### Exercise: elastic constant C12, Debye temperature, volume per atom and heat capacity at 300 K for crystals of the CsCl type

We look at 13 crystals of the CsCl type. The table gives their elastic constant C12, Debye temperature, volume per atom and heat capacity at 300 K. The values were calculated in UPET 0.3.1 with PET-OMAD-S.

```
crystal  C12 (GPa)  elastic Debye temperature (K)  volume per atom (Å³)  isobaric heat capacity at 300 K (J/(K·mol of atoms))
BeRh           127                         521.46                10.417                                                    21
AlCo           127                         625.33                11.238                                                    22
BeAu           133                         269.95                12.565                                                    24
OsSi           182                         437.54                12.633                                                    23
VMo            152                         337.58                13.996                                                    23
ScRu            98                         336.33                15.838                                                    24
NbMo           142                         321.65                16.292                                                    24
HfOs           137                         315.62                16.757                                                    24
InPd           115                         237.60                17.129                                                    25
ScPd            97                         290.46                17.403                                                    25
LuRu            88                         258.77                17.757                                                    25
MgHg            47                         157.18                20.267                                                    25
SrCd            20                         188.98                31.209                                                    25
```

The heat capacity at 300 K and the volume per atom mostly rise together. A crystal with a higher heat capacity at 300 K usually has a larger volume per atom. BeAu has a higher heat capacity at 300 K than VMo (24 J/(K·mol of atoms) against 23 J/(K·mol of atoms)). Yet its volume per atom is smaller: 12.565 Å³ against 13.996 Å³. SrCd has the largest volume per atom in the table, 31.209 Å³. The smallest volume per atom belongs to BeRh, with 10.417 Å³.